We calculated the minimum direct gaps of 13 crystals that contain nitrogen with PBEsol as implemented in FLEUR, and the table that follows reports the values obtained. The column giving the mean atomic mass is determined by the formula of each crystal rather than by the calculations.

| crystal | structure | mean atomic mass (u) | minimum direct gap (eV) |
|---|---|---|---|
| Sc3In2N5 | I4/mmm | 43.5 | 0.503 |
| ScAl2InN4 | P2/m | 33.7 | 1.887 |
| TiCdN2 | I-42d | 47.1 | 2.560 |
| Al5InN6 | P2/m | 27.8 | 3.550 |
| LiFeN | P6_3mc | 25.6 | 0.583 |
| Hf2SN2 | P-3m1 | 83.4 | 1.874 |
| Sc2AlInN4 | P-4m2 | 36.0 | 1.769 |
| Y2Al3N5 | R-3m | 32.9 | 1.474 |
| InBN2 | R3m | 38.4 | 0.841 |
| SrZn2N2 | P-3m1 | 49.3 | 0.580 |
| Li3N | P6/mmm | 8.7 | 1.287 |
| NaNF6 | Fm-3m | 18.9 | 1.816 |
| Al3NO3 | R-3m | 20.4 | 4.123 |

No evident connection between the mean atomic mass and the minimum direct gap can be read from the table.